Minimum direct gaps for a set of crystals that contain sulfur

Calculations with HSE06@PBE, performed in GPAW 26.7.0, yield the minimum direct gaps of the 9 crystals that contain sulfur listed below. All calculations use structures relaxed beforehand with LDA. Unlike the other columns, the mean atomic mass is obtained from the formula and not from calculation.

| crystal | structure | minimum direct gap (eV) | mean atomic mass (u) |
|---|---|---|---|
| ZnS | P6_3mc | 3.6 | 48.7 |
| NaTaSO2 | P4/mmm | 2.6 | 53.6 |
| Ga2CdS4 | I-4 | 3.4 | 54.3 |
| ZnAg2GeS4 | I-4 | 2.1 | 60.2 |
| MgPbS2 | R3m | 2.3 | 73.9 |
| Cd2SeS | Pmn2_1 | 1.8 | 84.0 |
| IrPS | Pmn2_1 | 2.6 | 85.1 |
| Ge5Te4S | Cm | 0.6 | 90.6 |
| ZnPb2SeS2 | Cm | 1.6 | 103.8 |

The mean atomic mass and the minimum direct gap tend to move in opposite directions across the table. Of IrPS and ZnAg2GeS4, it is IrPS that has the higher mean atomic mass (85.1 u, against 60.2 u for ZnAg2GeS4). Its minimum direct gap, however, is larger: 2.6 eV against 2.1 eV. With respect to the minimum direct gap, the extremes are ZnS at 3.6 eV and Ge5Te4S at 0.6 eV.